This entry lists 7 crystals that contain molybdenum together with their formation energy and volume per atom, which I obtained from PBE calculations in SIESTA.

| crystal | structure | formation energy (eV/atom) | volume per atom (Å³) |
|---|---|---|---|
| Ta3Mo4 | C2/m | -0.17 | 16.755 |
| WMoSe6 | P4mm | 0.15 | 34.176 |
| Mo2Si3Ge | Aem2 | -0.37 | 14.126 |
| NbW2Mo2 | Fmmm | -0.04 | 16.385 |
| W2MoN3 | P-6m2 | -0.36 | 10.394 |
| W3Mo5N8 | Cm | -0.55 | 10.233 |
| Al5Mo | P6_322 | -0.25 | 15.496 |

The highest formation energy here belongs to WMoSe6, at 0.15 eV/atom. At the other end is W3Mo5N8, with -0.55 eV/atom. As a rule, a larger volume per atom goes with a higher formation energy in this table. Compare Ta3Mo4 with NbW2Mo2: the first has the larger volume per atom (16.755 Å³ against 16.385 Å³) and still the lower formation energy (-0.17 eV/atom against -0.04 eV/atom).